For 16 crystals of space group C2/m, VASP calculations at the r2SCAN level give the mean nearest-neighbour distance and effective hole mass shown below. The mean atomic mass is derived from the formula alone.

| crystal | mean atomic mass (u) | mean nearest-neighbour distance (Å) | hole mass (mₑ) |
|---|---|---|---|
| Ca2LaRuO6 | 41.6 | 2.083 | 3.2 |
| Ge3SnO8 | 38.7 | 1.903 | 1.4 |
| Y2AlCu3O6 | 41.0 | 1.912 | 2.5 |
| HfSi3S8 | 43.3 | 2.286 | 0.5 |
| YGaN2 | 46.7 | 2.070 | 0.6 |
| LaLuSe3 | 110.2 | 2.794 | 0.4 |
| Al2AgAuO4 | 52.9 | 1.958 | 0.5 |
| MgVSe2 | 58.3 | 2.686 | 1.3 |
| Cd2Pb3Se5 | 124.1 | 2.863 | 0.2 |
| HfSiSn2O8 | 47.7 | 1.902 | 1.7 |
| Sc2AlIn2N5 | 41.7 | 2.181 | 0.7 |
| Y2Ti2O7 | 35.0 | 1.905 | 1.8 |
| Mg3Te2S | 60.0 | 2.778 | 0.4 |
| In2Ge2O7 | 44.3 | 1.818 | 1.4 |
| Sc5Al3N8 | 26.1 | 2.136 | 0.4 |
| Ti4Pb2O9F2 | 46.3 | 1.990 | 2.1 |

As mean nearest-neighbour distance rises, effective hole mass mostly falls. Against this tendency, the mean nearest-neighbour distance of Ca2LaRuO6 exceeds that of Ge3SnO8 (2.083 Å against 1.903 Å), while its effective hole mass is larger: 3.2 mₑ against 1.4 mₑ. The mean nearest-neighbour distance of Ca2LaRuO6 (2.083 Å) is close to that of YGaN2 (2.070 Å). Their effective hole masses, 3.2 mₑ and 0.6 mₑ, are not. The mean nearest-neighbour distance is largest for Cd2Pb3Se5, at 2.863 Å, and smallest for In2Ge2O7, at 1.818 Å.

Calculations of this kind leave open whether all these crystals can be made. Some of them exist only on paper.